## Crystals that contain barium: minimum optical phonon frequency, volume per atom, band gap and maximum zone-centre phonon frequency without LO shift

This section looks at 16 crystals that contain barium. For each of them, the minimum optical phonon frequency, volume per atom, band gap and maximum zone-centre phonon frequency without LO shift were calculated with PBEsol, using VASP 6.6.1.

| crystal | structure | min. optical phonon at Γ (cm⁻¹) | volume per atom (Å³) | band gap (eV) | max. phonon at Γ, no LO shift (cm⁻¹) |
|---|---|---|---|---|---|
| Ba2CaMoO6 | I4/m | 43 | 14.5 | 2.2 | 784.8 |
| BaBe2Sb2 | I4/mmm | 25 | 23.5 | 0.0 | 449.9 |
| BaTlSiH | P3m1 | 83 | 23.2 | 0.2 | 753.4 |
| BaNa4S2I2 | P4/mmm | 14 | 33.6 | 1.9 | 284.3 |
| Ba2LaSbO6 | Fm-3m | −124 | 16.0 | 4.1 | 744.1 |
| BaAgSeF | P4/nmm | 55 | 21.4 | 1.3 | 262.8 |
| Ba2AuAs | Heusler | 56 | 30.1 | 0.5 | 107.6 |
| BaZrN2 | P4/nmm | 74 | 17.8 | 0.9 | 705.7 |
| BaTiO3 | P3m1 | 107 | 13.5 | 2.1 | 750.7 |
| BaSrO2 | P-6m2 | 98 | 18.2 | 2.7 | 448.7 |
| Ba2PdO3 | Immm | −83 | 17.0 | 0.0 | 539.6 |
| BaSrAsI | R3m | 57 | 37.6 | 1.2 | 146.1 |
| BaInPt | P-6m2 | 49 | 28.8 | 0.0 | 161.7 |
| Ba2VInO6 | Fm-3m | 93 | 13.2 | 1.7 | 761.0 |
| Ba3BPO3 | P6_3/mmc | 47 | 21.6 | 1.3 | 1185.5 |
| BaCaMg4As4 | P2/m | 85 | 24.8 | 1.0 | 303.9 |

The maximum zone-centre phonon frequency without LO shift ranges from 107.6 cm⁻¹ for Ba2AuAs up to 1185.5 cm⁻¹ for Ba3BPO3. In most cases, a crystal with a larger volume per atom has a lower maximum zone-centre phonon frequency without LO shift. Ba3BPO3 and Ba2LaSbO6 go against this tendency. Ba3BPO3 has the larger volume per atom of the two (21.6 Å³ against 16.0 Å³), but its maximum zone-centre phonon frequency without LO shift (1185.5 cm⁻¹) is higher than that of Ba2LaSbO6 (744.1 cm⁻¹). BaAgSeF and Ba3BPO3 are almost equal in volume per atom, at 21.4 Å³ and 21.6 Å³, yet they differ clearly in maximum zone-centre phonon frequency without LO shift, which is 262.8 cm⁻¹ for BaAgSeF and 1185.5 cm⁻¹ for Ba3BPO3. Taking only the 3 crystals that contain arsenic, the mean maximum zone-centre phonon frequency without LO shift comes out as 185.9 cm⁻¹, compared with 602.5 cm⁻¹ for the remaining ones.

In the table of phonon frequencies, a negative value stands for an imaginary frequency. An imaginary frequency means that the structure is not stable in this form.